What follows are the calculated densities of states near the Fermi level of 8 crystals of space group Pmmm that contain molybdenum. The method was r2SCAN, and the program was VASP. These calculations start from structures relaxed with PBEsol. The mean atomic mass needs no simulation. Each formula determines it.

```
crystal     mean atomic mass (u)  DOS within 0.2 eV of the Fermi level (states/eV per atom)
AlRhMo                        75                                                        1.0
Zr2HfMoSi4                    71                                                        0.5
TaMoB4                        53                                                        0.4
TaCo2Mo                       99                                                        0.8
ZrTi2MoSi4                    49                                                        0.4
NbMoB4                        39                                                        0.4
NiPtMo2                      111                                                        0.8
Ru3Mo                        100                                                        0.9
```

As a rule, the mean atomic mass is higher where the density of states near the Fermi level is higher. The tendency does not hold for AlRhMo and NiPtMo2. Of the two, AlRhMo has the higher density of states near the Fermi level, at 1.0 states/eV per atom compared with 0.8 states/eV per atom. But its mean atomic mass of 75 u is lower than the 111 u of NiPtMo2.